# Effective electron mass, density and net spin moment per atom across a set of crystals of three elements

This section looks at 6 crystals of three elements. For each of them, the effective electron mass, density and net spin moment per atom were calculated with PBE, using VASP 6.6.1.

| crystal | structure | electron mass (mₑ) | density (g/cm³) | net moment per atom (μB) |
|---|---|---|---|---|
| Mn2PI | R-3m | 0.6 | 5.5 | 0.0 |
| Na2NiCl4 | Pbam | 2.6 | 2.7 | 0.3 |
| MgNiF4 | Cmmm | 2.2 | 3.9 | 0.3 |
| V2MnO6 | C2/m | 1.9 | 3.4 | 0.6 |
| CsCrS2 | R-3m | 0.5 | 4.4 | 0.8 |
| GdVO4 | I4_1/amd | 1.1 | 5.3 | 1.2 |

When the crystals are compared, those with a larger effective electron mass usually show a lower density, though there may be exceptions. Mn2PI departs from this tendency: its effective electron mass is larger than that of CsCrS2 (0.6 mₑ against 0.5 mₑ), yet its density is higher (5.5 g/cm³ against 4.4 g/cm³). The largest effective electron mass is found for Na2NiCl4 and the smallest for CsCrS2, with values of 2.6 mₑ and 0.5 mₑ.